The following table gives the Poisson's ratio and volume per atom of 8 crystals that contain phosphorus, as calculated in VASP 6.6.1 with PBEsol.

| crystal | Poisson's ratio | volume per atom (Å³) |
|---|---|---|
| In4SbAs2P (P3m1) | 0.3071 | 29.038 |
| RbK3ZnP2 (R3m) | 0.3034 | 34.358 |
| In3As2P (Imm2) | 0.2936 | 27.254 |
| CdSiAsP (I2_12_12_1) | 0.2930 | 22.297 |
| AlIn3P4 (P-4m2) | 0.2894 | 24.038 |
| Al3InP4 (I-42m) | 0.2808 | 21.548 |
| Ga3As2P (P3m1) | 0.2403 | 21.769 |
| B4BiP3 (Amm2) | 0.1787 | 13.476 |

The volume per atom and the Poisson's ratio mostly move in the same direction. A crystal with a larger volume per atom usually also has a higher Poisson's ratio. Comparing RbK3ZnP2 with In4SbAs2P shows an exception. The volume per atom of RbK3ZnP2 is larger (34.358 Å³ against 29.038 Å³), while its Poisson's ratio is lower (0.3034 against 0.3071). Taking the 4 crystals that contain indium as one group, their mean Poisson's ratio is 0.2927. The remaining crystals have a mean of 0.2539.